Computed elastic constant C33, elastic constant C12 and band gap of crystals of space group R-3m that contain oxygen

We consider 10 crystals of space group R-3m that contain oxygen. Their elastic constant C33, elastic constant C12 and band gap were computed in the unnamed plane-wave code at the r2SCAN level and are listed below.

| crystal | C33 (GPa) | C12 (GPa) | band gap (eV) |
|---|---|---|---|
| Ti2CO | 424.76 | 145.5 | 0.000 |
| AlFeAu2O4 | 490.01 | 99.5 | 0.000 |
| AlInAu2O4 | 439.39 | 100.0 | 0.317 |
| AlGaAu2O4 | 490.27 | 105.4 | 0.543 |
| InCuO2 | 349.66 | 81.1 | 0.678 |
| CuBiO2 | 205.71 | 72.0 | 0.733 |
| LiInAg6O4 | 66.59 | 78.9 | 0.765 |
| LiAg3O2 | 95.31 | 70.5 | 1.139 |
| LiRhO2 | 171.96 | 121.9 | 1.857 |
| ScAgO2 | 355.67 | 69.2 | 2.515 |

An inverse trend is visible. Crystals with a higher elastic constant C33 mostly show a smaller band gap. ScAgO2 is an exception. Its elastic constant C33 is higher than that of LiInAg6O4 (355.67 GPa against 66.59 GPa). Yet its band gap, 2.515 eV, is larger than that of LiInAg6O4, 0.765 eV. The crystals InCuO2 and ScAgO2 have almost equal elastic constant C33 (349.66 GPa and 355.67 GPa). Yet their band gap is clearly different (0.678 eV and 2.515 eV).